**Table of band gap, mean nearest-neighbour distance and surface energy for films that contain aluminium**

For 21 films that contain aluminium, the band gap, mean nearest-neighbour distance and surface energy given below were calculated with r2SCAN using VASP 6.6.1.

\begin{tabular}{lrrrrr}
\hline
crystal & crystal structure & film & band gap (eV) & mean nearest-neighbour distance (Å) & surface energy (J/m²) \\
\hline
Al4SbAs2P(11-20) & P3m1 & 10.2 Å & 1.40 & 2.43 & 0.7 \\
Al2Cu(101) & I4/mcm & 3.8 Å & 0.00 & 2.45 & 1.3 \\
Al3Ru2(001) & I4/mmm & 7.1 Å & 0.00 & 2.51 & 1.5 \\
Al4GeO8(001) & C2/m & 15.2 Å & 2.77 & 1.78 & 1.7 \\
AlGa4Sb5(100) & Imm2 & 6.5 Å & 0.26 & 2.65 & 0.6 \\
Al2NiRh(110) & P4/mmm & 8.3 Å & 0.00 & 2.47 & 1.8 \\
Al3InN4(010) & Cm & 6.4 Å & 2.15 & 1.86 & 2.0 \\
Al2GaInSb4(010) & Cm & 6.6 Å & 0.31 & 2.68 & 0.6 \\
AlGa2As2P(010) & Imm2 & 11.9 Å & 1.25 & 2.38 & 0.7 \\
Al2GaAsP2(11-20) & P3m1 & 3.9 Å & 2.40 & 2.30 & 0.7 \\
GaAlN2(010) & Cm & 4.7 Å & 2.03 & 1.84 & 2.3 \\
TaAlO4(001) & P2/c & 9.8 Å & 3.46 & 1.86 & 1.7 \\
NaAlGe(100) & P4/nmm & 10.4 Å & 0.00 & 2.74 & 0.7 \\
GaAlAs2(11-20) & R3m & 4.0 Å & 2.08 & 2.39 & 0.6 \\
BaAlSi(11-20) & P-6m2 & 8.6 Å & 0.00 & 2.80 & 0.9 \\
AlPt(001) & P2\_13 & 4.9 Å & 0.00 & 2.50 & 1.5 \\
Al4InSb4P(100) & I-4 & 19.2 Å & 0.81 & 2.57 & 1.0 \\
Al3CuAg(11-20) & P3m1 & 8.4 Å & 0.00 & 2.52 & 0.9 \\
Al3CuPt(11-20) & P3m1 & 4.2 Å & 0.00 & 2.50 & 1.4 \\
Al2GaSb3(010) & Imm2 & 19.6 Å & 0.87 & 2.66 & 0.7 \\
AlGaPN(11-20) & P3m1 & 7.0 Å & 1.58 & 1.98 & 0.4 \\
\hline
\end{tabular}

A larger band gap tends to go with a smaller mean nearest-neighbour distance. Although the band gap of Al2GaSb3(010) is larger than that of Al2Cu(101) (0.87 eV against 0.00 eV), its mean nearest-neighbour distance is larger (2.66 Å against 2.45 Å). The band gap averages 0.00 eV among the 3 crystals that contain copper and 1.19 eV among the rest.